**Computed densities of states near the Fermi level for a set of crystals of two elements**

Using VASP at the rSCAN level, we have calculated the densities of states near the Fermi level of 13 crystals of two elements. The results are collected in the table below. All structures had been optimised with PBEsol before the present calculations. The column for mean atomic mass is taken from the formula and is not a result of the calculations.

```
crystal               DOS within 0.2 eV of the Fermi level (states/eV per atom)  mean atomic mass (u)
Ga2Pt (P4/mmm)                                                              0.4                111.51
TiAg (P4/nmm)                                                               0.5                 77.87
Ge2Sn (antifluorite)                                                        0.6                 87.99
AgAu (NiAs type)                                                            0.3                152.42
LaPt5 (P6/mmm)                                                              0.7                185.72
CoAs (NiAs type)                                                            0.6                 66.93
NbAs (rock salt)                                                            0.8                 83.91
Nb3Al (Pm-3n)                                                               1.4                 76.43
Nb3Sn (Pm-3n)                                                               1.4                 99.36
PdPt3 (Cu3Au type)                                                          1.6                172.91
PtO2 (P4_2/mnm)                                                             0.3                 75.69
SiGe2 (fluorite)                                                            0.5                 57.78
In3Cu (R-3m)                                                                0.3                102.00
```

Averaged over the 3 crystals that contain niobium, the density of states near the Fermi level is 1.2 states/eV per atom. For the other crystals the mean is 0.6 states/eV per atom. No clear relationship between the density of states near the Fermi level and the mean atomic mass emerges from this table.